**Maximum zone-centre phonon frequency without LO shift and refractive index of crystals with the rutile structure**

Below are the maximum zone-centre phonon frequency without LO shift and refractive index of 9 crystals with the rutile structure. We calculated them with PBE, using VASP.

```
crystal  max. phonon at Γ, no LO shift (cm⁻¹)  long-wavelength refractive index
PbI2                                   104.36                             2.501
ZnF2                                   485.56                             1.590
PbBr2                                  140.96                             2.206
CaCl2                                  240.33                             1.654
CaF2                                   415.71                             1.440
SiO2                                   905.26                             1.862
MgF2                                   493.55                             1.404
ZnCl2                                  284.57                             1.934
CdF2                                   431.14                             1.596
```

Of all the crystals here, SiO2 has the highest maximum zone-centre phonon frequency without LO shift: 905.26 cm⁻¹. At the other end sits PbI2, with 104.36 cm⁻¹. On the whole, a crystal with a higher maximum zone-centre phonon frequency without LO shift has a lower refractive index. This is a tendency, not a law. SiO2 and CaF2 break the pattern. With 905.26 cm⁻¹ against 415.71 cm⁻¹, SiO2 has the higher maximum zone-centre phonon frequency without LO shift. Its refractive index of 1.862 is higher than the 1.440 of CaF2.